**Results for crystals of three elements: formation energy, Fermi velocity and mean nearest-neighbour distance**

Below are 13 crystals of three elements. Their formation energy, Fermi velocity and mean nearest-neighbour distance come from r2SCAN+rVV10 calculations run in the unnamed code. The mean atomic mass needs no calculation of the crystal. It is fixed by the chemical formula.

| crystal | formation energy (eV/atom) | mean Fermi velocity (×10⁵ m/s) | mean nearest-neighbour distance (Å) | mean atomic mass (u) |
|---|---|---|---|---|
| SnBiBr (P3m1) | −0.2214 | 8.128 | 3.098 | 136 |
| Ti2AlMo (Heusler) | −0.3575 | 3.273 | 2.737 | 55 |
| NbWMo2 (Cmm2) | −0.0534 | 7.281 | 2.718 | 117 |
| AgPd2Sn (Heusler) | −0.4088 | 10.107 | 2.776 | 110 |
| Ti2NiW (P4/mmm) | −0.1873 | 3.558 | 2.656 | 85 |
| MgSiN2 (P-6m2) | 0.3861 | 1.667 | 1.850 | 20 |
| NiCu2Bi (Heusler) | 0.3682 | 6.149 | 2.683 | 99 |
| NiPd2Sn (Heusler) | −0.3208 | 6.293 | 2.682 | 98 |
| Ti2InW (P4/mmm) | −0.2343 | 3.652 | 2.772 | 99 |
| InCuAu2 (I4/mmm) | −0.1085 | 14.051 | 2.827 | 143 |
| AlRu2Mo (Heusler) | −0.3429 | 2.567 | 2.627 | 81 |
| AlNiCu2 (P4/mmm) | −0.2834 | 5.802 | 2.495 | 53 |
| NiSnSb (half-Heusler) | −0.0653 | 7.186 | 2.719 | 100 |

No crystal here has a Fermi velocity above that of InCuAu2, which is 14.051 ×10⁵ m/s, and none has one below that of MgSiN2, which is 1.667 ×10⁵ m/s. In most cases a crystal whose Fermi velocity is higher than another's also has a mean atomic mass that is higher. This does not hold for AlNiCu2 against Ti2NiW. With 5.802 ×10⁵ m/s its Fermi velocity is higher than the 3.558 ×10⁵ m/s of Ti2NiW, but its mean atomic mass is lower: 53 u compared with 85 u. Split by whether they contain titanium, the crystals give mean Fermi velocities of 3.494 ×10⁵ m/s (the 3 that do) and 6.923 ×10⁵ m/s (the rest).